For 13 crystals that contain lithium, we calculated the density and mean nearest-neighbour distance with PBEsol, using SIESTA. The results are collected in the table that follows. The mean atomic mass in the table is not a result of the calculations. It follows directly from the chemical formula.

| crystal | structure | density (g/cm³) | mean atomic mass (u) | mean nearest-neighbour distance (Å) |
|---|---|---|---|---|
| LiLu2Pt | Heusler | 11.754 | 137.99 | 2.937 |
| LiY2Pt | Heusler | 7.500 | 94.96 | 3.012 |
| Li2InPb | Heusler | 6.888 | 83.97 | 2.974 |
| LiCu5 | P6/mmm | 6.809 | 54.11 | 2.464 |
| LiIO3 | P6_3 | 4.742 | 36.37 | 1.928 |
| LiI | rock salt | 4.250 | 66.92 | 2.968 |
| Li2AgP | P6_3/mmc | 4.112 | 38.18 | 2.503 |
| LiAlO2 | I4_1/amd | 3.473 | 16.48 | 1.908 |
| Li5TiAs2N | P4/mmm | 3.345 | 27.38 | 2.213 |
| Li4NbO4 | I4/m | 3.212 | 20.52 | 1.927 |
| Sr4Li4Al3Sn | P3m1 | 2.906 | 48.16 | 3.072 |
| Na3LiF4 | Pm-3m | 2.720 | 18.99 | 2.263 |
| LiAl | Fd-3m | 1.770 | 16.96 | 2.744 |

There is a general tendency in the table for a larger mean nearest-neighbour distance to go along with a higher mean atomic mass. One exception is Sr4Li4Al3Sn. Its mean nearest-neighbour distance of 3.072 Å is larger than the 2.937 Å of LiLu2Pt, but its mean atomic mass, at 48.16 u, is lower than that of LiLu2Pt, at 137.99 u. LiAl and LiIO3 also go against the trend. Although LiAl has the larger mean nearest-neighbour distance of the two (2.744 Å versus 1.928 Å), the mean atomic mass of LiAl is lower: 16.96 u, compared with 36.37 u for LiIO3.